Data on maximum gap near the Fermi level, maximum shift of a host atom and outward shift of the neighbours for oxygen vacancies in crystals that contain oxygen

The table lists maximum gap near the Fermi level, maximum shift of a host atom and outward shift of the neighbours for 7 oxygen vacancies in crystals that contain oxygen, calculated with PBEsol in VASP.

```
crystal    crystal structure                                               defect  max. gap near the Fermi level (eV)  max. shift of a host atom (Å)  mean outward shift of neighbours (Å)
CaMgZnO3                P3m1  O vacancy (next to 3 Mg and 1 Zn), cell of 23 atoms                                1.15                          0.288                                −0.033
LaYH2O4                   Pm            O vacancy (site 1 of 4), cell of 31 atoms                                2.93                          0.368                                 0.071
Ba2TiPbO6              Fm-3m                          O vacancy, cell of 29 atoms                                0.88                          0.444                                −0.137
SiGe2SnO8                 P2            O vacancy (site 4 of 4), cell of 23 atoms                                1.77                          0.306                                −0.085
Ta8Ag2O21               C2/m            O vacancy (site 1 of 8), cell of 30 atoms                                1.02                          0.663                                −0.266
ZnGa4CdO8              F-43m  O vacancy (next to 1 Cd and 3 Ga), cell of 27 atoms                                0.94                          0.596                                −0.133
Li3ClO                 Pm-3m                          O vacancy, cell of 39 atoms                                2.81                          0.065                                 0.065
```

- The maximum gap near the Fermi level is largest for the O vacancy in LaYH2O4 (2.93 eV) and smallest for the O vacancy in Ba2TiPbO6 (0.88 eV).
- The table shows a tendency for the maximum gap near the Fermi level to be larger in crystals whose outward shift of the neighbours is larger.
- An exception is the O vacancy in CaMgZnO3: its outward shift of the neighbours is larger than that of the O vacancy in SiGe2SnO8 (−0.033 Å against −0.085 Å), but its maximum gap near the Fermi level is smaller (1.15 eV against 1.77 eV).